**Calculated formation energy, volume per atom and bulk modulus of crystals that contain tin**

Below are the calculated formation energy, volume per atom and bulk modulus of 6 crystals that contain tin. All values come from PBEsol calculations in SIESTA 5.4.2.

| crystal | structure | formation energy (eV/atom) | volume per atom (Å³) | bulk modulus (GPa) |
|---|---|---|---|---|
| LaSn3 | Cu3Au type | -0.61 | 27.04 | 53.95 |
| Sn3Se2S | Immm | -0.53 | 26.05 | 57.91 |
| TiSnS4 | I-4 | -0.74 | 24.93 | 17.88 |
| Sr2Ca4GeSnO2 | Cmmm | -1.71 | 22.81 | 57.42 |
| SnP | rock salt | -0.07 | 21.46 | 82.41 |
| CoCu5Sn6 | P-3m1 | 0.01 | 17.93 | 107.30 |

Among these crystals, the formation energy is highest for CoCu5Sn6, at 0.01 eV/atom, and lowest for Sr2Ca4GeSnO2, at -1.71 eV/atom. The formation energy and the bulk modulus tend to rise together: a higher formation energy usually comes with a higher bulk modulus. The tendency fails for LaSn3 and Sr2Ca4GeSnO2. Although LaSn3 has the higher formation energy, -0.61 eV/atom against -1.71 eV/atom, its bulk modulus of 53.95 GPa is lower than the 57.42 GPa of Sr2Ca4GeSnO2.